For this table we took 10 crystals that contain iodine and ran LDA calculations in Quantum ESPRESSO 7.5 to get their band gaps. Before any of this, the crystal structures had been relaxed with PBE+D3(BJ). The mean atomic mass in the table was not a calculated result. It followed directly from the formula.

| crystal | mean atomic mass (u) | band gap (eV) |
|---|---|---|
| BaZrI2O2 (P4mm) | 85.73 | 0.906 |
| NbSbP2I2 (P-6m2) | 88.40 | 0.000 |
| NbI2O (C2) | 90.68 | 0.640 |
| ZrPbI2O2 (P4mm) | 97.37 | 0.884 |
| WMoP2I2 (P-6m2) | 99.26 | 0.000 |
| AlPd4RuI2 (I4/mmm) | 100.94 | 0.000 |
| Sb2SeSI2 (Pmn2_1) | 101.39 | 1.321 |
| CuI2 (P4/mmm) | 105.78 | 0.000 |
| TiVI6 (P-31m) | 107.53 | 0.000 |
| MgHgI4 (P-4m2) | 122.08 | 1.526 |

We looked for a link between band gap and mean atomic mass and, for these crystals, did not find a clear one.

With LDA, calculated band gaps usually come out smaller than the measured values.